## How sheets that contain phosphorus compare in layer spacing and energy above the bulk

Here are 19 sheets that contain phosphorus, each with its layer spacing and energy above the bulk. The numbers come from calculations with PBE+D3(BJ), run in GPAW.

```
crystal         form  layer spacing (Å)  energy above the bulk (J/m²)
ZrP2H2O6    2 layers              5.466                          0.30
P2Se3       3 layers              4.868                          0.41
ZrPCl       2 layers              5.970                          0.39
Bi2PICl2    2 layers             10.961                          0.31
ZnPTe3      2 layers              6.980                          0.37
SiGe5P6     2 layers              6.149                          0.50
TiPI        4 layers              6.045                          0.71
TaPC2       2 layers             12.564                          0.47
Zn2PBr      3 layers              6.802                          0.32
ZrHfP2Cl2   2 layers              5.987                          0.40
Pt2PBr      2 layers              6.449                          0.55
Ta2BiPS4O4  2 layers              5.237                          0.38
TaPbPCl     2 layers              9.515                          0.37
ZrPI        4 layers              6.299                          0.67
B4PN3       5 layers              3.859                          0.32
Be2PI       3 layers              6.632                          0.50
Fe2PBr      2 layers              5.766                          0.56
MnZnPCl     3 layers              6.557                          0.32
Pd3P2S8     3 layers              7.308                          0.45
```

At the top of the energy above the bulk scale sits TiPI, with 0.71 J/m². At the bottom sits ZrP2H2O6, with 0.30 J/m². Knowing the layer spacing of a crystal here says little about its energy above the bulk. By layer spacing, Pt2PBr and MnZnPCl are close to twins, at 6.449 Å and 6.557 Å. By energy above the bulk, they are clearly apart, at 0.55 J/m² and 0.32 J/m².